A table of density of states near the Fermi level, net spin moment per atom, density and volume per atom for crystals that contain palladium

We calculated the density of states near the Fermi level, net spin moment per atom, density and volume per atom of 6 crystals that contain palladium with PBEsol, using the unnamed plane-wave code, and collected the results in the table.

```
crystal            DOS within 0.2 eV of the Fermi level (states/eV per atom)  net moment per atom (μB)  density (g/cm³)  volume per atom (Å³)
FePd (CsCl type)                                                       1.443                     1.698             9.97                 13.51
Co2NiPd (R-3m)                                                         1.192                     1.052            10.11                 11.62
MnInPd2 (Heusler)                                                      0.472                     1.050            10.13                 15.68
Ni4Pd (R-3m)                                                           1.629                     0.572             9.94                 11.40
CoPd6Pt (R-3m)                                                         1.387                     0.371            12.90                 14.36
VPd3 (I4/mmm)                                                          0.833                     0.081            10.96                 14.02
```

The largest volume per atom in the table belongs to MnInPd2 (15.68 Å³), the smallest to Ni4Pd (11.40 Å³). Compare the density and volume per atom columns: a higher density tends to go with a larger volume per atom. Not every pair follows this. For Co2NiPd and FePd the density is 10.11 g/cm³ and 9.97 g/cm³, and the volume per atom is 11.62 Å³ and 13.51 Å³, so Co2NiPd has the higher density but the smaller volume per atom. Density is the mean atomic mass divided by the volume per atom. With mass in u and volume in Å³, multiply by 1.6605 to get g/cm³.